**Density of states near the Fermi level, mean nearest-neighbour distance and density computed for crystals of three elements**

For 17 crystals of three elements, the table reports the density of states near the Fermi level, mean nearest-neighbour distance and density, computed at the PBEsol level in GPAW. The mean atomic mass is not a calculated result. It follows directly from the chemical formula.

```
crystal           structure  DOS within 0.2 eV of the Fermi level (states/eV per atom)  mean atomic mass (u)  mean nearest-neighbour distance (Å)  density (g/cm³)
GaCuTe2                 R3m                                                        0.2                 97.12                                 2.55             5.99
SrFeO3     cubic perovskite                                                        0.2                 38.29                                 2.06             5.76
SiGe2C3                  Cm                                                        0.2                 34.90                                 1.77             4.36
Cu3Ag3Sn2              Pmm2                                                        0.3                 93.96                                 2.74             9.67
CuAuSn2                Imm2                                                        0.3                124.48                                 2.64            10.10
Cu2PdSn               F-43m                                                        0.3                 88.06                                 2.67            10.02
Co2NiGe6              P-3m1                                                        0.3                 68.04                                 2.41             7.66
Ga2InAu2           P6_3/mmc                                                        0.3                129.64                                 2.66            10.79
SiSn2C                 P3m1                                                        0.3                 69.38                                 2.24             6.01
Al4CuRh              P4/mmm                                                        0.5                 45.73                                 2.52             4.63
HfVS4                 P-4m2                                                        0.5                 59.61                                 2.46             5.50
Co3SiSn3                 Cm                                                        0.6                 80.14                                 2.40             8.18
TiRuSi2              Pmn2_1                                                        0.6                 51.28                                 2.46             6.22
LaAlGa                P-6m2                                                        0.6                 78.54                                 2.79             5.45
V2GeO                  Cmmm                                                        0.7                 47.63                                 2.13             6.46
GaFe2Co             Heusler                                                        1.1                 60.09                                 2.47             8.65
FeCoPt2             Heusler                                                        1.4                126.23                                 2.59            15.62
```

Within the table, the density is highest for FeCoPt2, at 15.62 g/cm³, and lowest for SiGe2C3, at 4.36 g/cm³. Crystals with a higher density tend to have a higher mean atomic mass as well, although the relation is not strict. V2GeO and LaAlGa run against the tendency: with a density of 6.46 g/cm³ against 5.45 g/cm³, V2GeO has the higher density, whereas its mean atomic mass, 47.63 u against 78.54 u, is lower. Density is the mean atomic mass divided by the volume per atom. For LaAlGa the volume per atom is 23.940 Å³ and for V2GeO it is 12.247 Å³, and this larger volume makes LaAlGa less dense than V2GeO despite its heavier atoms.